Listed are 11 point defects in crystals that contain nitrogen with their defect formation energy, maximum shift of a host atom and outward shift of the neighbours, as calculated with LDA in Quantum ESPRESSO 7.5.

| crystal | crystal structure | defect | defect formation energy (eV) | max. shift of a host atom (Å) | mean outward shift of neighbours (Å) |
|---|---|---|---|---|---|
| CrN | rock salt | N vacancy, cell of 31 atoms | −0.207 | 0.084 | −0.1 |
| SrZrN2 | R-3m | Zr vacancy, cell of 27 atoms | 11.480 | 0.316 | 0.3 |
| TiN | I4/mmm | N vacancy, −4.5% biaxial strain in the (001) plane, cell of 31 atoms | 3.037 | 0.099 | 0.0 |
| GaAl3N4 | P3m1 | Al vacancy (site 1 of 3), cell of 31 atoms | 9.939 | 0.224 | 0.2 |
| ScAlN2 | P-6m2 | Al vacancy, cell of 47 atoms | 6.849 | 0.419 | 0.3 |
| Si2GeN4 | P2_1/m | N vacancy (site 2 of 4), cell of 27 atoms | 5.068 | 0.338 | −0.1 |
| ZrSi5N8 | I-4 | Si vacancy (site 2 of 2), cell of 27 atoms | 8.432 | 1.091 | 0.6 |
| GaN | zinc blende | N vacancy, cell of 31 atoms | 4.420 | 0.060 | −0.1 |
| Si3N4 | P6_3/m | Si vacancy, cell of 27 atoms | 12.474 | 0.181 | 0.1 |
| Ga4P3N | Amm2 | Ga-on-P antisite (site 1 of 2), cell of 32 atoms | 2.581 | 0.114 | 0.0 |
| GaIn2N3 | P3m1 | N vacancy (site 2 of 6), cell of 35 atoms | 1.944 | 0.131 | −0.1 |

The defect formation energy ranges from −0.207 eV for the N vacancy in CrN to 12.474 eV for the Si vacancy in Si3N4. In most cases, the outward shift of the neighbours increases as the defect formation energy does. One exception is the N vacancy in Si2GeN4 compared with the Ga-on-P antisite in Ga4P3N: its defect formation energy is higher (5.068 eV against 2.581 eV), but its outward shift of the neighbours is smaller (−0.1 Å against 0.0 Å).

The defects carry no charge, and atoms added or removed are taken from or given to the pure elements.